Calculated work function, surface energy and mean nearest-neighbour distance for films that contain tin

Here are 12 films that contain tin, each with its work function, surface energy and mean nearest-neighbour distance. None of these numbers is measured. They come from PBEsol calculations that I ran in SIESTA 5.4.2.

<table>
<tr><th>crystal</th><th>crystal structure</th><th>film</th><th>work function (eV)</th><th>surface energy (J/m²)</th><th>mean nearest-neighbour distance (Å)</th></tr>
<tr><td>Pt2SiSn(100)</td><td>Pmn2_1</td><td>5.4 Å</td><td>4.545</td><td>1.514</td><td>2.47</td></tr>
<tr><td>CoCuSn2(10-10)</td><td>P-3m1</td><td>6.9 Å</td><td>4.117</td><td>1.389</td><td>2.50</td></tr>
<tr><td>CuAuSn(001)</td><td>I4/mmm</td><td>12.8 Å</td><td>4.515</td><td>0.932</td><td>2.71</td></tr>
<tr><td>PtSn4(110)</td><td>Ccce</td><td>8.4 Å</td><td>4.155</td><td>0.770</td><td>2.71</td></tr>
<tr><td>AuSn4(001)</td><td>Ccce</td><td>6.7 Å</td><td>3.992</td><td>0.691</td><td>2.72</td></tr>
<tr><td>Li2AgSn(110)</td><td>F-43m</td><td>4.7 Å</td><td>3.711</td><td>0.860</td><td>2.73</td></tr>
<tr><td>WSn2(0001)</td><td>P6_222</td><td>5.0 Å</td><td>4.301</td><td>1.168</td><td>2.75</td></tr>
<tr><td>AuSn(10-10)</td><td>NiAs type</td><td>3.8 Å</td><td>4.309</td><td>0.753</td><td>2.78</td></tr>
<tr><td>LiMgSn(110)</td><td>half-Heusler</td><td>9.0 Å</td><td>3.535</td><td>0.476</td><td>2.78</td></tr>
<tr><td>AgAu2Sn(110)</td><td>Cmcm</td><td>10.2 Å</td><td>4.575</td><td>1.067</td><td>2.86</td></tr>
<tr><td>Ag3Sn(100)</td><td>Pmmn</td><td>4.8 Å</td><td>4.392</td><td>0.919</td><td>2.94</td></tr>
<tr><td>In2Sn(010)</td><td>C2/m</td><td>6.7 Å</td><td>3.856</td><td>0.477</td><td>3.14</td></tr>
</table>

The surface energies range from 0.476 J/m² for LiMgSn(110) up to 1.514 J/m² for Pt2SiSn(100). The surface energy and the work function largely move in step: the higher the one, the larger the other, as a rule. The rule does not hold for CoCuSn2(10-10) compared with Ag3Sn(100). Its surface energy is higher (1.389 J/m² versus 0.919 J/m²), but its work function is smaller (4.117 eV versus 4.392 eV).